**Calculated density and band gap for crystals of three elements**

The table lists density and band gap for 12 crystals of three elements. All values were calculated with HSE06+D3 in VASP.

| crystal | density (g/cm³) | band gap (eV) |
|---|---|---|
| P4Se3S3 (P2_1) | 2.975 | 3.021 |
| P4SeS5 (P1) | 2.461 | 3.088 |
| AlIn3Se4 (P1) | 4.943 | 1.611 |
| H6C8O (P2_1) | 1.333 | 3.668 |
| P2Te2S (R-3m) | 5.144 | 0.713 |
| CuC2N3 (Cmcm) | 2.427 | 3.924 |
| Zr2Se3S (P-3m1) | 4.936 | 1.109 |
| AuCN (P6mm) | 6.691 | 2.448 |
| In8Se5S3 (Cm) | 5.029 | 1.378 |
| SbAs3Se6 (Pmc2_1) | 5.338 | 0.998 |
| ZrSeS (P1) | 4.538 | 1.377 |
| ZrSeS (P2/m) | 4.543 | 1.151 |

AuCN has the highest density in the table, 6.691 g/cm³. H6C8O has the lowest, 1.333 g/cm³. As a rule, where the density is higher, the band gap is smaller. Against the trend, AuCN has a higher density than Zr2Se3S, 6.691 g/cm³ against 4.936 g/cm³, and a band gap that is larger, 2.448 eV against 1.109 eV.